# Minimum optical phonon frequency, mean nearest-neighbour distance, maximum zone-centre phonon frequency without LO shift and minimum direct gap in a set of crystals that contain calcium

This table gives calculated values of the minimum optical phonon frequency, mean nearest-neighbour distance, maximum zone-centre phonon frequency without LO shift and minimum direct gap for 12 crystals that contain calcium, with every calculation done in VASP at the PBEsol level.

\begin{tabular}{lrrrrr}
\hline
crystal & structure & min. optical phonon at Γ (cm⁻¹) & mean nearest-neighbour distance (Å) & max. phonon at Γ, no LO shift (cm⁻¹) & minimum direct gap (eV) \\
\hline
CaSO4 & I4\_1/a & 144 & 1.6463 & 1092.22 & 6.14 \\
CaSiO3 & R-3c & 120 & 1.7375 & 1065.73 & 3.70 \\
RbCaHfNbO6 & F-43m & -167 & 2.1661 & 876.61 & 2.44 \\
CaLi2SiO4 & I-42m & 189 & 1.8168 & 869.42 & 5.82 \\
Ca2ZnWO6 & I4/m & -143 & 2.0259 & 843.45 & 2.97 \\
CsCaHfNbO6 & F-43m & -150 & 2.1845 & 833.19 & 2.42 \\
CaMoSnO6 & P312 & 45 & 1.9939 & 731.60 & 2.20 \\
CaHgO2 & R-3m & 115 & 2.0711 & 658.41 & 2.86 \\
CaBe2Sb2 & P-3m1 & 40 & 2.6187 & 416.03 & 0.98 \\
CaAl2S4 & spinel & 120 & 2.4755 & 397.45 & 2.59 \\
Ca3PCl3 & Pm-3m & 68 & 2.8129 & 275.98 & 1.66 \\
CaCl2 & Pbcn & 43 & 2.7134 & 252.51 & 5.64 \\
\hline
\end{tabular}

Of all the crystals in the table, Ca3PCl3 has the largest mean nearest-neighbour distance at 2.8129 Å, while CaSO4 has the smallest mean nearest-neighbour distance at 1.6463 Å. In most cases, the crystals with a higher maximum zone-centre phonon frequency without LO shift are the ones whose mean nearest-neighbour distance is smaller, so the two properties tend to change in opposite directions. An example that breaks the trend is RbCaHfNbO6, whose maximum zone-centre phonon frequency without LO shift of 876.61 cm⁻¹ is higher than the 731.60 cm⁻¹ of CaMoSnO6, but whose mean nearest-neighbour distance of 2.1661 Å is larger than the 1.9939 Å of CaMoSnO6. Any negative entries among the phonon frequencies in the table represent imaginary frequencies. These tell us that the structure cannot be stable in this form.